For 11 crystals of two elements, the table gives the Fermi velocity, elastic constant C11 and density as obtained from HSE06 calculations carried out with the unnamed plane-wave code.

```
crystal            mean Fermi velocity (×10⁵ m/s)  C11 (GPa)  density (g/cm³)
VRh3 (Cu3Au type)                           6.510      475.7            11.31
Cu2Ir (CdI2 type)                           5.442      402.7            13.78
Nb2Ru (I4/mmm)                              5.475      338.1             9.73
Cu2Mo (P6/mmm)                              3.864      313.4             9.56
TaPd (P4/nmm)                               6.082      297.9            14.59
InNi3 (I4/mmm)                              4.907      228.3             9.56
In2Rh (P4/mmm)                              9.074      193.1             8.76
IrPb (NiAs type)                            9.952      189.2            16.05
AuSi (NiAs type)                           10.559      141.9            10.45
PtPb (NiAs type)                           11.177      141.5            15.17
PtPb2 (fluorite)                           10.697      120.1            13.25
```

On the whole, the elastic constant C11 is lower where the Fermi velocity is higher. VRh3 and InNi3 show that the rule can fail. The Fermi velocity is higher for VRh3 (6.510 ×10⁵ m/s) than for InNi3 (4.907 ×10⁵ m/s), whereas the elastic constant C11 is higher for VRh3 (475.7 GPa) than for InNi3 (228.3 GPa).